Crystals that contain ruthenium, calculated Young's modulus, formation energy and Debye temperature

This section collects Young's modulus, formation energy and Debye temperature for 9 crystals that contain ruthenium. All values are my own PBEsol results from the unnamed code.

```
crystal            Young's modulus (GPa)  formation energy (eV/atom)  elastic Debye temperature (K)
FeRu2Pb (Heusler)                  201.2                       0.410                            328
ZrTaNbRu3 (P4mm)                   193.5                      -0.360                            330
AgIrRuMo (P3m1)                    251.3                       0.166                            354
FeCoRuGe (R-3m)                    164.5                      -0.139                            360
RuMoSiC (P3m1)                     210.5                      -0.023                            448
Ru3OsAs8 (C2/m)                    288.8                      -0.377                            465
Al3Cu2Ru (P4/mmm)                  216.9                      -0.421                            508
Al2Ru (Pnma)                       225.8                      -0.600                            521
K2ZrRuO6 (Fm-3m)                   251.0                      -1.994                            647
```

Crystals with a higher Debye temperature mostly have a lower formation energy. RuMoSiC and ZrTaNbRu3 go against this: RuMoSiC has the higher Debye temperature of the two (448 K against 330 K), yet its formation energy is higher (-0.023 eV/atom against -0.360 eV/atom). Calculations of this kind do not show whether all of these crystals can be made, and some of them exist only on paper.